# Table of volume per atom and lattice parameter b for crystals of space group Cm that contain selenium

Listed here are volume per atom and lattice parameter b for 6 crystals of space group Cm that contain selenium. They were obtained from calculations with Quantum ESPRESSO 7.5 at the vdW-DF3-opt2 level.

| crystal | volume per atom (Å³) | b (Å) |
|---|---|---|
| In2TeSe | 32.88 | 12.567 |
| Zn3Al3Sb2AsSe3 | 25.14 | 12.477 |
| Au2GeSe3 | 24.66 | 12.412 |
| Li2GeSe3 | 23.61 | 12.355 |
| Zn3Al3SbAs2Se3 | 24.05 | 12.274 |
| Cu2GeSe3 | 21.93 | 11.896 |

A larger volume per atom mostly goes with a larger lattice parameter b in this set. The tendency does not hold for Zn3Al3SbAs2Se3 compared with Li2GeSe3. With a larger volume per atom (24.05 Å³, against 23.61 Å³ for Li2GeSe3), Zn3Al3SbAs2Se3 has a smaller lattice parameter b, 12.274 Å against 12.355 Å. Of the crystals listed, In2TeSe has the largest lattice parameter b, at 12.567 Å, and Cu2GeSe3 the smallest, at 11.896 Å. The 3 crystals that contain germanium have a mean lattice parameter b of 12.221 Å. For the others the mean is 12.439 Å.